## Calculated gap between filled and empty levels and maximum atomic spin moment of point defects in crystals that contain nitrogen

Below are the gap between filled and empty levels and maximum atomic spin moment of 6 point defects in crystals that contain nitrogen. None of these numbers comes from experiment. They were all calculated in VASP 6.6.1 at the r2SCAN-L level. The crystal structures were relaxed beforehand, with r2SCAN.

```
crystal  crystal structure                      defect  gap between filled and empty levels (eV)  max. spin moment of an atom (μB)
MgCN2                 R-3m  Sb-doped, cell of 64 atoms                                       1.0                               0.3
BN                wurtzite  Se-doped, cell of 48 atoms                                       0.0                               0.3
AlN               wurtzite  Na-doped, cell of 48 atoms                                       0.0                               0.4
ZnSiN2              Pna2_1  Sb-doped, cell of 32 atoms                                       0.1                               0.2
Ge2N2O              Cmc2_1  In-doped, cell of 40 atoms                                       0.0                               0.2
Si3N4               P6_3/m  Nb-doped, cell of 42 atoms                                       0.8                               0.7
```

Look at the gap between filled and empty levels and maximum atomic spin moment columns side by side. No clear trend appears in this set.